# Crystals of space group C2/m: calculated band gaps

This table gives the band gaps for 10 crystals of space group C2/m. The values come from calculations with HSE06, done in VASP. Before these calculations, the structures were relaxed with PBEsol. The column with the mean atomic mass is not a computed result. It is derived from the formula.

```
crystal       mean atomic mass (u)  band gap (eV)
TiRuBi2O6                     66.3            0.0
WAs2                         111.2            0.0
Tl2PbSe3                     142.1            0.0
Bi4PClO4                      96.6            0.9
MnSbSe2I                      92.3            1.5
YIn2Cu3O6                     50.4            2.4
Ba3Ta4Pb3S16                  87.3            2.6
YAl4N5                        26.7            3.0
Cs2SiSe3                      88.5            3.1
Li2TaNbO6                     38.4            5.2
```

As a tendency, the mean atomic mass is lower in crystals whose band gap is larger. This does not hold for every pair. The tendency fails for MnSbSe2I and TiRuBi2O6. Of the two, MnSbSe2I has the larger band gap, with 1.5 eV against 0.0 eV. But the mean atomic mass of MnSbSe2I is higher: 92.3 u against 66.3 u.